Calculated surface energy and mean nearest-neighbour distance for films with (100) faces that contain nitrogen

This covers 18 films with (100) faces that contain nitrogen. For each one the table gives surface energy and mean nearest-neighbour distance, calculated with SevenNet-l3i5 in SevenNet.

| crystal | crystal structure | film | surface energy (J/m²) | mean nearest-neighbour distance (Å) |
|---|---|---|---|---|
| ScCu2IN2(100) | I-4m2 | 6.1 Å | 0.364 | 2.115 |
| TaNO(100) | C2/m | 12.4 Å | 0.929 | 1.943 |
| Ca2ZnN2(100) | I4/mmm | 5.3 Å | 1.095 | 2.020 |
| LaNiBN(100) | P4/nmm | 3.7 Å | 1.190 | 1.813 |
| AlIn2N3(100) | Cmc2_1 | 15.3 Å | 1.305 | 1.987 |
| ZrHfTi2N4(100) | I4/mmm | 6.6 Å | 1.452 | 2.153 |
| HfTiN(100) | Cmmm | 10.4 Å | 1.463 | 2.129 |
| Hf4CN(100) | Cmmm | 15.0 Å | 1.476 | 2.226 |
| WMoN(100) | I-4m2 | 4.2 Å | 1.552 | 2.034 |
| Sc3In2N5(100) | C2/m | 9.2 Å | 1.661 | 2.162 |
| Sc3GaIn2N6(100) | C2/m | 4.8 Å | 1.730 | 2.143 |
| Ti3MoN2(100) | Imm2 | 8.3 Å | 1.755 | 2.033 |
| Ti2N(100) | rutile | 12.4 Å | 1.868 | 2.062 |
| MgSiN2(100) | Pna2_1 | 13.3 Å | 1.898 | 1.803 |
| Sc5InN6(100) | C2/m | 9.6 Å | 2.426 | 2.156 |
| NbCr2WN2(100) | P4/nmm | 9.0 Å | 2.491 | 2.005 |
| V8N(100) | P4_2/mnm | 12.9 Å | 2.517 | 2.194 |
| Zr2Ti3N5(100) | C2/m | 4.5 Å | 2.533 | 2.020 |

In this set, surface energy and mean nearest-neighbour distance look unrelated. A similar mean nearest-neighbour distance doesn't mean a similar surface energy. Ca2ZnN2(100) has 2.020 Å and NbCr2WN2(100) has 2.005 Å, yet their surface energies are 1.095 J/m² and 2.491 J/m². Of all these crystals, Hf4CN(100) has the largest mean nearest-neighbour distance and MgSiN2(100) the smallest. The values are 2.226 Å and 1.803 Å.